Results for crystals of space group Fd-3m: static permittivity, longitudinal speed of sound, lattice parameter a and transverse speed of sound

The table lists static permittivity, longitudinal speed of sound, lattice parameter a and transverse speed of sound for 6 crystals of space group Fd-3m, calculated with PBEsol in VASP 6.6.1.

```
crystal,static relative permittivity,longitudinal speed of sound (km/s),a (Å),transverse speed of sound (km/s)
CsAlO2,15,5.821,8.12,3.15
Lu2Si2O7,17,7.422,9.52,4.28
Si3N4,12,12.716,7.75,7.97
Lu2Zr2O7,69,6.256,10.30,3.45
Ge3N4,16,8.388,8.23,5.08
SnO2,7,5.374,8.84,3.12
```

The data show a tendency for a higher static permittivity to go with a larger lattice parameter a. The tendency does not hold for CsAlO2 compared with SnO2. Although the static permittivity of CsAlO2 is higher (15 against 7), its lattice parameter a, 8.12 Å, is smaller than the 8.84 Å of SnO2.